Point defects in crystals that contain sulfur: defect formation energy and maximum gap near the Fermi level

We list 13 point defects in crystals that contain sulfur in the table below. Each row shows the defect formation energy and maximum gap near the Fermi level of one crystal. These values were computed with PBE in Quantum ESPRESSO 7.5.

| crystal | crystal structure | defect | defect formation energy (eV) | max. gap near the Fermi level (eV) |
|---|---|---|---|---|
| Mg2Hg3Te4S | Cm | Mg vacancy (next to 4 Te), cell of 29 atoms | 3.1 | 0.32 |
| ZnCd2TeSeS | Pmm2 | Zn-on-Cd antisite (site 1 of 4), cell of 24 atoms | −0.1 | 0.42 |
| Mg2SnPb3S6 | P3m1 | Mg vacancy (site 1 of 2), cell of 35 atoms | 2.7 | 0.50 |
| Na5CoSO2 | P4/mmm | B interstitial, cell of 37 atoms | 2.1 | 0.63 |
| Sn4SeS7 | R3m | Se-on-Sn antisite (next to 6 S), cell of 24 atoms | 2.1 | 0.97 |
| Tl2SnAs2S6 | P-3 | Tl vacancy, cell of 32 atoms | 1.6 | 1.02 |
| Zn2Cd3S5 | Cm | H interstitial, cell of 31 atoms | 2.0 | 1.24 |
| Al5AgS8 | F-43m | Al vacancy (6-fold site), cell of 27 atoms | 5.0 | 1.38 |
| Zn2SeS | P-4m2 | Li interstitial, cell of 33 atoms | 0.5 | 1.44 |
| Zn5CdS6 | P3m1 | S vacancy (site 1 of 6), cell of 35 atoms | 3.5 | 1.61 |
| Na2ZnS2 | Ibam | S vacancy, cell of 29 atoms | 2.9 | 1.61 |
| Zn6SeS5 | Cm | Se-on-S antisite (site 2 of 5), cell of 24 atoms | 0.3 | 1.71 |
| ZnS | R3m | Zn vacancy (site 5 of 5), cell of 29 atoms | 4.1 | 1.93 |

No clear link between the defect formation energy and the maximum gap near the Fermi level appears in this table. Among these crystals, the maximum gap near the Fermi level is largest for the Zn vacancy in ZnS (1.93 eV). It is smallest for the Mg vacancy in Mg2Hg3Te4S (0.32 eV). The mean maximum gap near the Fermi level is 1.42 eV for the 7 crystals that contain zinc. It is 0.80 eV for all other crystals.

These defects are uncharged. Their energies refer to atoms exchanged with the pure elements.